# Calculated surface energy and mean nearest-neighbour distance of films that contain platinum

For 7 films that contain platinum we give the surface energy and mean nearest-neighbour distance. All values were computed with PET-OMat-S using UPET.

| crystal | crystal structure | film | surface energy (J/m²) | mean nearest-neighbour distance (Å) |
|---|---|---|---|---|
| Rb4PdPtC4(010) | C2/m | 10.7 Å | 0.3 | 2.113 |
| Ni2Pt(001) | P2/m | 12.5 Å | 1.5 | 2.529 |
| Al4CuPt(100) | I422 | 12.3 Å | 1.2 | 2.540 |
| FePt(11-20) | R-3m | 9.4 Å | 2.1 | 2.640 |
| MnPt3(111) | Cu3Au type | 9.1 Å | 1.6 | 2.734 |
| CdPt3(111) | Cu3Au type | 4.6 Å | 1.2 | 2.762 |
| Na2Pt(10-10) | P6_3/mmc | 8.5 Å | 0.4 | 2.794 |

No clear link between the surface energy and the mean nearest-neighbour distance can be seen here. The extremes of mean nearest-neighbour distance are Na2Pt(10-10) with 2.794 Å and Rb4PdPtC4(010) with 2.113 Å.